### Crystals that contain boron and their band gap and effective hole mass

The table that follows gathers 8 crystals that contain boron together with their band gap and effective hole mass. The values are not measured but calculated, with AM05 as implemented in SIESTA 5.4.2.

```
crystal      structure  band gap (eV)  hole mass (mₑ)
LuBO3             R-3c          5.078           1.242
B4PN3            P-43m          1.476           0.409
ScAlB2N4            Pm          2.146           1.274
LiBS2              R3m          0.818           0.798
RbZn2BBr2O3        R32          4.033           1.998
Al2GaBN4         I-42m          2.994           0.609
RbZn2BCl2O3        R32          4.200           2.063
Al2In3BP6           Cm          0.498           0.311
```

A larger effective hole mass goes, in most cases, with a larger band gap. Consider RbZn2BBr2O3 and LuBO3. The effective hole mass is 1.998 mₑ for RbZn2BBr2O3 and 1.242 mₑ for LuBO3, so RbZn2BBr2O3 has the larger effective hole mass. Its band gap, however, is smaller: 4.033 eV, as against 5.078 eV. The 3 crystals that contain oxygen have a mean effective hole mass of 1.768 mₑ, the others one of 0.680 mₑ.

Some of these crystals exist only on paper, and calculations of this kind cannot settle whether all of them can be made.